**Crystals of space group P1 that contain sulfur: volume per atom and band gap**

We worked through 14 crystals of space group P1 that contain sulfur in VASP 6.6.1, computing the volume per atom and band gap of each with rev-vdW-DF2, and the results went into the table below.

```json
[
  {"crystal": "Sn8Se5S3", "volume per atom (Å³)": 26.237, "band gap (eV)": 0.553},
  {"crystal": "Re2S4Cl5", "volume per atom (Å³)": 25.619, "band gap (eV)": 0.549},
  {"crystal": "SiSbTe2S", "volume per atom (Å³)": 29.519, "band gap (eV)": 0.526},
  {"crystal": "GeSnS2", "volume per atom (Å³)": 22.772, "band gap (eV)": 0.922},
  {"crystal": "Sn8Se7S", "volume per atom (Å³)": 26.808, "band gap (eV)": 0.474},
  {"crystal": "Si2Sb2Te3S3", "volume per atom (Å³)": 28.127, "band gap (eV)": 0.632},
  {"crystal": "GeSnSe2S2", "volume per atom (Å³)": 27.538, "band gap (eV)": 1.220},
  {"crystal": "GeSn3Se4S4", "volume per atom (Å³)": 28.464, "band gap (eV)": 1.127},
  {"crystal": "Ge4Sn4SeS7", "volume per atom (Å³)": 23.145, "band gap (eV)": 0.989},
  {"crystal": "Pd2Pt2TeSe6S", "volume per atom (Å³)": 22.588, "band gap (eV)": 0.161},
  {"crystal": "Si4TeS7", "volume per atom (Å³)": 25.847, "band gap (eV)": 1.897},
  {"crystal": "Sn4SeS3", "volume per atom (Å³)": 25.235, "band gap (eV)": 0.617},
  {"crystal": "P8Se11S", "volume per atom (Å³)": 24.057, "band gap (eV)": 1.449},
  {"crystal": "Ge4Sn4Se7S", "volume per atom (Å³)": 25.117, "band gap (eV)": 0.676}
]
```

Between band gap and volume per atom we found no clear relation in this table. SiSbTe2S stood out with the largest volume per atom of the set, 29.519 Å³, and Pd2Pt2TeSe6S with the smallest volume per atom, 22.588 Å³.